MACE-MPA-0 calculations in MACE give the Debye temperature, elastic constant C11 and Young's modulus of the 11 crystals of space group Fm-3m listed here. The mean atomic mass is not a calculated result but follows from the formula.

```
crystal,elastic Debye temperature (K),mean atomic mass (u),C11 (GPa),Young's modulus (GPa)
Li6NiCl8,348.2,25.60,51.96,45.28
NaLaTi2O6,661.7,35.36,340.47,260.68
Sr2ScRuO6,533.6,41.73,277.95,194.77
K2NbBiO6,531.9,47.61,274.60,206.53
Fe2Co21B6,566.4,48.76,357.13,284.00
SrRu2PbO6,363.8,59.30,217.00,135.14
BaCaHf2O6,492.8,63.04,325.42,240.68
Ba2ZrHfO6,481.2,64.04,294.00,228.25
Ba2RuBiO6,343.6,68.07,222.21,126.74
Cs2WCl6,103.3,73.60,10.25,9.11
Rb2SeBr6,115.2,81.04,15.55,12.74
```

Crystals with a higher Young's modulus mostly have a higher Debye temperature as well. BaCaHf2O6 and Sr2ScRuO6 run against this: BaCaHf2O6 has the higher Young's modulus (240.68 GPa against 194.77 GPa), yet its Debye temperature is lower (492.8 K against 533.6 K). The mean Debye temperature is 486.9 K among the 7 crystals that contain oxygen and 283.3 K among the rest. The Debye temperature ranges from 103.3 K for Cs2WCl6 to 661.7 K for NaLaTi2O6.